Crystals of space group P3m1 that contain carbon and their calculated elastic constant C33, lattice parameter a, bulk modulus and shear modulus

This brief covers 8 crystals of space group P3m1 that contain carbon. Their elastic constant C33, lattice parameter a, bulk modulus and shear modulus, as listed in the table, were calculated with PBEsol in VASP.

```
crystal   C33 (GPa)  a (Å)  bulk modulus (GPa)  shear modulus (GPa)
NbMo2CN2     767.15   2.90              357.96                  215
Ta2VCN2      835.13   2.90              332.45                  215
HfNbCN       599.51   3.05              294.21                  168
Zr2NbCN2     465.26   3.21              277.75                  176
WSi3C4       526.61   3.09              229.87                  147
Si5SnC6      498.70   3.16              201.38                  157
ZnSiCS       330.87   3.29              136.75                   85
Si3GeC2      366.12   3.21              125.67                   54
```

Separating the table into the 4 crystals that contain silicon and the rest gives mean values of lattice parameter a of 3.19 Å and 3.01 Å, respectively. Elastic constant C33 and lattice parameter a broadly run against each other in this set, with a higher elastic constant C33 usually matched by a smaller lattice parameter a.